Here 9 crystals of space group I-4m2 that contain nitrogen are set out with their volume per atom and density of states near the Fermi level. None of these figures is measured: each was computed with PBEsol in VASP.

```
crystal,volume per atom (Å³),DOS within 0.2 eV of the Fermi level (states/eV per atom)
HfMoCN,10.9,0.6
Hf4CN2,13.3,0.6
HfSeSN2,15.4,0.5
ZrSeSN2,15.6,0.5
Ti4CN,12.7,0.5
Ga2InSbN2,17.7,0.3
Al5As2N3,14.4,0.2
Al3Sb2N,20.9,0.2
AlIn2AsN2,16.8,0.1
```

The volume per atom and the density of states near the Fermi level broadly move in opposite directions: the crystals with a larger volume per atom are, for the most part, those with a lower density of states near the Fermi level. Compare ZrSeSN2 with Al5As2N3. The volume per atom of ZrSeSN2 is larger (15.6 Å³ against 14.4 Å³), while its density of states near the Fermi level is higher (0.5 states/eV per atom against 0.2 states/eV per atom). Averaged over the 3 crystals that contain carbon, the volume per atom comes to 12.3 Å³, compared with 16.8 Å³ for the rest.